We calculated the longitudinal speed of sound, transverse speed of sound, Poisson's ratio and mean nearest-neighbour distance for 11 crystals of four elements, using SevenNet-0 in SevenNet 0.13.0, and collected the results in the table that follows.

| crystal | longitudinal speed of sound (km/s) | transverse speed of sound (km/s) | Poisson's ratio | mean nearest-neighbour distance (Å) |
|---|---|---|---|---|
| Cd2PbTe2Se (Imm2) | 2.705 | 1.06 | 0.410 | 2.838 |
| In6Co2CuAu3 (P2/m) | 3.308 | 1.33 | 0.404 | 2.743 |
| Sn4Te3SeS4 (Cm) | 2.729 | 1.40 | 0.321 | 2.695 |
| InFe2Co4Ge (R-3m) | 5.468 | 2.20 | 0.403 | 2.433 |
| Ta2VMoO8 (Cm) | 5.421 | 2.40 | 0.378 | 1.930 |
| AlGaPN (P3m1) | 6.013 | 2.96 | 0.340 | 2.069 |
| ZrHfGe2O8 (C2/m) | 5.784 | 3.27 | 0.266 | 1.942 |
| ZrHf3Ti2N6 (C2/m) | 6.606 | 3.30 | 0.334 | 2.185 |
| Zr3Ti2NbN6 (C2/m) | 7.843 | 3.90 | 0.336 | 2.186 |
| Lu3Si5N9O (Pbcm) | 6.987 | 3.98 | 0.259 | 1.812 |
| ZrGe2SnO8 (Cmmm) | 7.446 | 4.10 | 0.283 | 1.954 |

The longitudinal speed of sound and the transverse speed of sound go the same way on the whole, in that the higher the one, the higher the other, as a rule rather than without fail. Compare In6Co2CuAu3 with Sn4Te3SeS4. The longitudinal speed of sound is higher for In6Co2CuAu3 (3.308 km/s against 2.729 km/s), but the transverse speed of sound of In6Co2CuAu3 is lower (1.33 km/s against 1.40 km/s). If you run down the column, Zr3Ti2NbN6 has the highest longitudinal speed of sound at 7.843 km/s, and Cd2PbTe2Se has the lowest at 2.705 km/s. The 4 crystals that contain zirconium have a mean longitudinal speed of sound of 6.920 km/s, while the others average 4.662 km/s.